For 10 crystals of space group Pnma, the net spin moment per atom, volume per atom and formation energy were computed with PBE+U. The program used was VASP 6.6.1. The table summarises the results. The mean atomic mass given in the table is not a result of the calculations. It follows directly from the chemical formula.

| crystal | net moment per atom (μB) | mean atomic mass (u) | volume per atom (Å³) | formation energy (eV/atom) |
|---|---|---|---|---|
| CsGdF4 | 1.17 | 61 | 17.3 | −3.916 |
| BaVBO4 | 0.00 | 38 | 13.2 | −2.867 |
| LiGdGeO4 | 1.00 | 43 | 13.5 | −2.864 |
| CaCoSiO4 | 0.43 | 27 | 12.6 | −2.849 |
| SrGaFeO4 | 0.00 | 40 | 11.6 | −2.311 |
| CrCoGeO4 | 0.00 | 35 | 12.0 | −1.830 |
| MnReO5 | 0.00 | 46 | 16.6 | −1.823 |
| FeCuAgO2 | 0.00 | 52 | 13.4 | −0.863 |
| GdAuAs | 2.42 | 143 | 21.7 | −0.831 |
| EuZnPd | 2.40 | 108 | 22.2 | −0.589 |

Of the crystals in the table, 7 contain oxygen. Their mean net spin moment per atom is 0.20 μB, whereas the remaining crystals have a mean of 2.00 μB. When we compare net spin moment per atom and volume per atom, we find that the two tend to rise together: a larger net spin moment per atom mostly goes with a larger volume per atom. The tendency does not hold for every pair. Compare CaCoSiO4 and MnReO5: CaCoSiO4 has the larger net spin moment per atom (0.43 μB against 0.00 μB), while its volume per atom is smaller (12.6 Å³ against 16.6 Å³).